# Calculated degree of spin polarisation near the Fermi level and net spin moment per atom across crystals that contain iron

Below are 13 crystals that contain iron. For each one the table gives the degree of spin polarisation near the Fermi level and net spin moment per atom, as calculated with PBE in FLEUR MaX-R8.1.

```
crystal    structure  degree of spin polarisation (%)  net moment per atom (μB)
Fe5Pt          P-3m1                            56.23                      2.26
BeFeNi2       P4/mmm                            20.70                      0.79
TiFeCoPt        P4mm                            68.88                      0.85
Fe2Co3Ni3       P4mm                            60.32                      1.51
Fe5Pd3Pt2       R-3m                            77.60                      1.72
FeAuIr6       P4/mmm                            29.84                      0.37
SrFeNO2       P4/mmm                             5.88                      0.43
Fe2NiAu         P2/m                            61.56                      1.53
Fe2CoNi       P4/mmm                            74.11                      1.99
MnFeNiPt        P4mm                            72.70                      1.94
Fe3Co3Ni4       P4mm                            56.88                      1.55
Fe2CoSi       P4/mmm                            50.87                      1.24
FeN        NiAs type                            37.08                      0.83
```

Crystals with a higher degree of spin polarisation near the Fermi level tend to have a larger net spin moment per atom as well, though there are exceptions. Exceptions exist. For TiFeCoPt, the degree of spin polarisation near the Fermi level is 68.88 % and the net spin moment per atom 0.85 μB, for Fe5Pt they are 56.23 % and 2.26 μB, so the degree of spin polarisation near the Fermi level of TiFeCoPt is higher while its net spin moment per atom is smaller. Splitting the table, the 4 entries that contain platinum come out at a mean degree of spin polarisation near the Fermi level of 68.85 %, compared with 44.14 % for the remainder.